This table covers 7 crystals of space group Fddd that contain oxygen. Their lattice parameter b, formation energy and volume per atom come from SevenNet-0+D3(BJ) calculations run in SevenNet. Unlike the other columns, the mean atomic mass follows directly from the formula.

| crystal | b (Å) | formation energy (eV/atom) | mean atomic mass (u) | volume per atom (Å³) |
|---|---|---|---|---|
| InBrO | 10.09 | -1.09 | 70 | 17.855 |
| Au2SO4 | 11.52 | -0.66 | 70 | 16.621 |
| InClO | 9.66 | -1.30 | 55 | 16.163 |
| InOF | 8.41 | -2.07 | 50 | 12.960 |
| Ag2SO4 | 11.02 | -0.93 | 45 | 13.788 |
| InHO | 7.71 | -0.78 | 44 | 12.012 |
| Na2SO4 | 9.72 | -1.95 | 20 | 12.531 |

The largest lattice parameter b in the table belongs to Au2SO4, at 11.52 Å, and the smallest to InHO, at 7.71 Å. Where the volume per atom is larger, the lattice parameter b is usually larger too. InBrO and Au2SO4 run against this tendency: InBrO has the larger volume per atom (17.855 Å³ against 16.621 Å³), yet its lattice parameter b is smaller, 10.09 Å against 11.52 Å. Of the crystals listed, 4 contain indium. Their mean lattice parameter b is 8.97 Å, while that of the others is 10.75 Å.